### Crystals that contain copper, volume per atom and density

For 9 crystals that contain copper, we calculated the volume per atom and density with PBE, using VASP. The results are collected in the following table.

| crystal | volume per atom (Å³) | density (g/cm³) |
|---|---|---|
| CuPtIr (P3m1) | 14.18 | 17.594 |
| Cu3Os (P4/mmm) | 12.71 | 12.437 |
| Fe2CuAuAs2 (P-4m2) | 15.19 | 9.509 |
| HfCu3Sb2 (P4mm) | 18.51 | 9.158 |
| InNiCuSb (P2_1) | 18.04 | 8.256 |
| CuO (rock salt) | 9.57 | 6.904 |
| CuBiTe2 (P3m1) | 33.74 | 6.492 |
| Al3Cu2 (R-3m) | 14.38 | 4.804 |
| NaZn2CuH6 (Fm-3m) | 9.35 | 3.967 |

Looking at the density column, the values range from 3.967 g/cm³ for NaZn2CuH6 up to 17.594 g/cm³ for CuPtIr. If you sort the crystals by density, the volume per atom does not rise or fall in any clear pattern. The density follows from two numbers: the mean atomic mass in u and the volume per atom in Å³. Their ratio, times 1.6605, gives the density in g/cm³.